### Calculated values of maximum shift of a host atom and outward shift of the neighbours for point defects in crystals that contain arsenic

The table lists the maximum shift of a host atom and outward shift of the neighbours of 8 point defects in crystals that contain arsenic, calculated with GFN1-xTB in tblite 0.8.0.

| crystal | crystal structure | defect | max. shift of a host atom (Å) | mean outward shift of neighbours (Å) |
|---|---|---|---|---|
| Al2AsP | P-4m2 | As-on-P antisite, cell of 32 atoms | 0.055 | 0.055 |
| In4As3P | I-42m | As-on-P antisite, cell of 32 atoms | 0.049 | 0.048 |
| Al5Ga2As5P2 | R3m | P-on-As antisite (site 4 of 5), cell of 42 atoms | 0.053 | -0.049 |
| AlGa2As3 | Cmc2_1 | Ga vacancy (site 1 of 2), cell of 23 atoms | 0.158 | -0.128 |
| Al3As2P | P3m1 | Al vacancy (next to 3 As and 1 P), cell of 23 atoms | 0.149 | -0.130 |
| Al6GaAs6P | Cm | Al vacancy (site 6 of 6), cell of 27 atoms | 0.193 | -0.147 |
| Al3Ga2AsP4 | R3m | Ga vacancy (next to 3 As and 1 P), cell of 29 atoms | 0.202 | -0.183 |
| In6As5P | C222 | As vacancy (site 3 of 3), cell of 23 atoms | 0.782 | -0.466 |

Of the crystals in the table, the As vacancy in In6As5P has the largest maximum shift of a host atom (0.782 Å) and the As-on-P antisite in In4As3P the smallest maximum shift of a host atom (0.049 Å). A larger maximum shift of a host atom is, in most cases, accompanied by a smaller outward shift of the neighbours. Compared with the As-on-P antisite in In4As3P, the As-on-P antisite in Al2AsP has a larger maximum shift of a host atom (0.055 Å against 0.049 Å) but a larger outward shift of the neighbours (0.055 Å against 0.048 Å), contrary to the trend.